**Calculated Fermi velocity, degree of spin polarisation near the Fermi level and net spin moment per atom of crystals of space group P4/mmm**

This memo collects calculated Fermi velocity, degree of spin polarisation near the Fermi level and net spin moment per atom for 11 crystals of space group P4/mmm. The calculations were run with revTPSS in VASP 6.6.1. The structures used here come from an earlier relaxation with PBE. The mean atomic mass in the table is not a result of the calculations. It follows directly from the formula.

| crystal | mean Fermi velocity (×10⁵ m/s) | degree of spin polarisation (%) | mean atomic mass (u) | net moment per atom (μB) |
|---|---|---|---|---|
| Mn2ZnPd | 5.256 | 36 | 70.42 | 2.006 |
| Fe2CoPd | 3.812 | 51 | 69.26 | 1.981 |
| Mn2ZnAu | 5.166 | 38 | 93.06 | 1.954 |
| Mn2ZnCu | 3.491 | 51 | 59.70 | 1.827 |
| Mn2ZnAg | 3.610 | 63 | 70.78 | 1.812 |
| ZnFe2Co | 3.706 | 62 | 59.00 | 1.688 |
| Mn2ZnCd | 3.388 | 53 | 71.92 | 1.686 |
| InFe2Co | 2.985 | 47 | 71.36 | 1.643 |
| Fe2CoSi | 2.244 | 61 | 49.68 | 1.292 |
| CdCoO2 | 1.495 | 95 | 50.84 | 0.751 |
| TiCrN2 | 5.804 | 24 | 31.97 | 0.608 |

At the upper end of the degree of spin polarisation near the Fermi level values is CdCoO2, with 95 %. At the lower end is TiCrN2, with 24 %. The degree of spin polarisation near the Fermi level and the Fermi velocity mostly move in opposite directions. A crystal with a higher degree of spin polarisation near the Fermi level usually has a lower Fermi velocity. One exception: ZnFe2Co has a higher degree of spin polarisation near the Fermi level than InFe2Co (62 % against 47 %), while the Fermi velocity of ZnFe2Co is higher (3.706 ×10⁵ m/s against 2.985 ×10⁵ m/s). The series Mn2ZnCu 51 %, Mn2ZnAg 63 %, Mn2ZnAu 38 % replaces one element by the next one down its group. The degree of spin polarisation near the Fermi level does not change in a single direction along it. The mean degree of spin polarisation near the Fermi level is 63 % for the 5 crystals that contain cobalt, and 44 % for all the others.